The following table gathers 14 crystals of four elements, together with their maximum atomic spin moments as calculated at the PBEsol level in GPAW. Keep in mind that the mean atomic mass needs no calculation at all: the formula alone determines it. Whether all of these crystals can be made is not something these calculations reveal, and some exist only on paper.

```
crystal      structure  max. spin moment of an atom (μB)  mean atomic mass (u)
TiNbV2O8          Cmm2                               1.3                    31
WMoSi2O8          Immm                               0.5                    39
MnCrCdO4          C2/c                               3.5                    40
ZrTi2TaO8         Cmm2                               0.4                    41
HfTi2MoO8         Cmm2                               1.3                    42
CoCuRh4O8        F-43m                               2.3                    47
Co2Ni2Si3Ge       Amm2                               0.3                    49
Zr4NbCrN6        P-3m1                               1.9                    49
FeGeSeS         Pmc2_1                               3.1                    60
Fe3Co4Ni4Pt       Pmm2                               2.7                    69
FeCo2Ni3Pd2         Pm                               2.8                    70
La2Zn2CoNi7      P-6m2                               1.0                    73
Co2NiCuPt2      Pmn2_1                               1.8                   105
Co3Pd3PtW        P-4m2                               1.2                   109
```

For this set of crystals, the mean atomic mass neither rises nor falls in any recognisable way with the maximum atomic spin moment. Averaged over the 3 crystals that contain iron, the maximum atomic spin moment comes to 2.9 μB, compared with 1.4 μB for the rest of the table.